The table lists 9 films with (10-10) faces with their electron affinity, minimum direct gap and ionisation energy. We calculate all values with PBE0@PBE in GPAW. Before these calculations we relax all structures with PBEsol.

```
crystal            crystal structure                     film  electron affinity (eV)  minimum direct gap (eV)  ionisation energy (eV)
CsMgCl3(10-10)              P6_3/mmc                   12.5 Å                   0.479                     7.16                     7.6
MgS(10-10)                    P6_3mc                    3.5 Å                   1.998                     5.36                     7.3
GaN(10-10)                  wurtzite                    5.5 Å                   3.149                     3.88                     7.0
ZnS(10-10)                  wurtzite                   13.1 Å                   2.945                     4.23                     7.2
GaAs(10-10)                 wurtzite                   13.9 Å                   3.452                     2.12                     5.6
Rb2LiRhCl6(10-10)              P-3m1                   17.9 Å                   2.658                     4.13                     6.8
GaIn3N4(10-10)                     –  12 Å, Ga at the surface                   4.994                     1.47                     6.5
AlP(10-10)                  wurtzite                   13.4 Å                   3.375                     3.36                     6.5
YF3(10-10)                     P-3m1                   13.6 Å                   0.970                    10.31                    11.2
```

The table shows a trend. The minimum direct gap is usually smaller in crystals whose electron affinity is larger. An exception is ZnS(10-10) against Rb2LiRhCl6(10-10). Its electron affinity is larger (2.945 eV against 2.658 eV), yet its minimum direct gap is larger (4.23 eV against 4.13 eV). The 3 crystals that contain gallium have a mean minimum direct gap of 2.49 eV. The others have a mean of 5.76 eV.